Computed minimum direct gaps of crystals of four elements

Listed here are 9 crystals of four elements with their minimum direct gaps. These are calculated values, obtained with GLLB-SC in GPAW, not measurements. Before these calculations, the structures had been relaxed with another method, PBE. The mean atomic mass is not a result of the calculations. It follows directly from the chemical formula.

| crystal | structure | mean atomic mass (u) | minimum direct gap (eV) |
|---|---|---|---|
| Sr2ZrTiO6 | I4/m | 41 | 5.0 |
| Si2SnCO8 | C2 | 26 | 5.6 |
| Y2TaNbO8 | C222 | 48 | 4.4 |
| ZrHf2TiO8 | P-4m2 | 52 | 4.2 |
| Na4Au2SbAs | Amm2 | 85 | 1.3 |
| NaLiCl2O8 | Amm2 | 19 | 9.7 |
| CaHfAl2O6 | Imm2 | 37 | 7.1 |
| Sc2AlInN4 | P-4m2 | 36 | 3.2 |
| MgCu2SnS4 | I-4 | 50 | 1.4 |

As a rule, crystals with a higher mean atomic mass have a smaller minimum direct gap, though the tendency is not strict. One exception is Sr2ZrTiO6. Its mean atomic mass is higher than that of Sc2AlInN4 (41 u against 36 u), yet its minimum direct gap is larger (5.0 eV against 3.2 eV).

Among these crystals the minimum direct gap is largest for NaLiCl2O8 and smallest for Na4Au2SbAs, with values of 9.7 eV and 1.3 eV. The 6 crystals that contain oxygen have a mean minimum direct gap of 6.0 eV. For the others the mean is 2.0 eV.